Overview of lattice parameter a, effective electron mass and band gap in crystals of space group P3m1

GPAW calculations at the r2SCAN+D3(BJ) level provide the lattice parameter a, effective electron mass and band gap listed here for 9 crystals of space group P3m1.

<table>
<tr><th>crystal</th><th>a (Å)</th><th>electron mass (mₑ)</th><th>band gap (eV)</th></tr>
<tr><td>BeCd2Se3</td><td>4.06</td><td>0.14</td><td>1.5</td></tr>
<tr><td>Ga4TeSe2S</td><td>3.80</td><td>0.18</td><td>0.9</td></tr>
<tr><td>GaIn3S4</td><td>3.79</td><td>0.19</td><td>1.3</td></tr>
<tr><td>AlGa2N3</td><td>3.16</td><td>0.22</td><td>2.9</td></tr>
<tr><td>MgZn2S3</td><td>3.84</td><td>0.22</td><td>3.0</td></tr>
<tr><td>AlGaIn2Te4</td><td>4.18</td><td>0.29</td><td>0.8</td></tr>
<tr><td>AlGaTe2</td><td>4.07</td><td>0.36</td><td>0.9</td></tr>
<tr><td>Al2Ga6TeSe7</td><td>3.79</td><td>0.46</td><td>0.9</td></tr>
<tr><td>Ga4SeS3</td><td>3.63</td><td>0.54</td><td>1.8</td></tr>
</table>

For this set of crystals, effective electron mass and lattice parameter a vary without any clear connection. Of all entries, Ga4SeS3 has the largest effective electron mass, at 0.54 mₑ, and BeCd2Se3 the smallest, at 0.14 mₑ.